Crystals of space group I-4 that contain oxygen, effective electron mass, band gap and formation energy

Data: effective electron mass, band gap and formation energy of 10 crystals of space group I-4 that contain oxygen, each value calculated in VASP 6.6.1 with PBEsol.

```
crystal     electron mass (mₑ)  band gap (eV)  formation energy (eV/atom)
BPO4                     0.575           7.31                     -2.4206
AlPO4                    0.564           5.74                     -2.7296
GaPO4                    0.556           4.80                     -2.2117
Al4As3PO16               0.634           4.42                     -2.2009
BaSrCaWO6                0.939           3.04                     -2.9057
Mg4SiSnO8                0.375           2.82                     -2.5092
HfSiGeSnO8               0.349           2.72                     -2.4691
ZrSiGeSnO8               0.369           2.71                     -2.4398
Cd4SiGeO8                0.255           1.35                     -1.6348
V2AsPO8                  2.103           0.68                     -1.8847
```

- The largest effective electron mass belongs to V2AsPO8 (2.103 mₑ), the smallest effective electron mass to Cd4SiGeO8 (0.255 mₑ).
- For these crystals, the band gap gives no clear indication of the effective electron mass.
- For the 4 crystals that contain silicon, the effective electron mass averages 0.337 mₑ, compared with 0.895 mₑ for all others.
- Series with one element going down a group: BPO4 0.575 mₑ, AlPO4 0.564 mₑ, GaPO4 0.556 mₑ. The effective electron mass falls throughout.